## The density of states near the Fermi level and substitution energy of bismuth-doped crystals

The density of states near the Fermi level and substitution energy of 9 bismuth-doped crystals are given in the table below. None of these values is measured: each was calculated with PBE in Quantum ESPRESSO 7.5.

```
crystal     crystal structure                      defect  DOS within 0.4 eV of the Fermi level (states/eV per atom)  substitution energy (eV)
MgCu4Sn                 F-43m  Bi-doped, cell of 24 atoms                                                       0.21                       0.6
Sn5C3                   P-43m  Bi-doped, cell of 32 atoms                                                       0.26                       0.1
MgCu2Sn              P6_3/mmc  Bi-doped, cell of 24 atoms                                                       0.30                       0.7
HfN                 rock salt  Bi-doped, cell of 32 atoms                                                       0.30                       7.5
HfNbCN                    R3m  Bi-doped, cell of 28 atoms                                                       0.31                       6.2
HfTiBN                    R3m  Bi-doped, cell of 28 atoms                                                       0.32                       6.7
ZnCu5Te2S4               P3m1  Bi-doped, cell of 36 atoms                                                       0.40                       0.4
MoN                  P6_3/mmc  Bi-doped, cell of 32 atoms                                                       0.43                       5.3
NiSb2                    Pnnm  Bi-doped, cell of 24 atoms                                                       0.46                       0.3
```

The density of states near the Fermi level is highest for Bi-doped NiSb2, at 0.46 states/eV per atom, and lowest for Bi-doped MgCu4Sn, at 0.21 states/eV per atom. In this table there is no clear relationship between the substitution energy and the density of states near the Fermi level. All defects considered here are neutral, and the energies refer to exchanging atoms with the pure elements.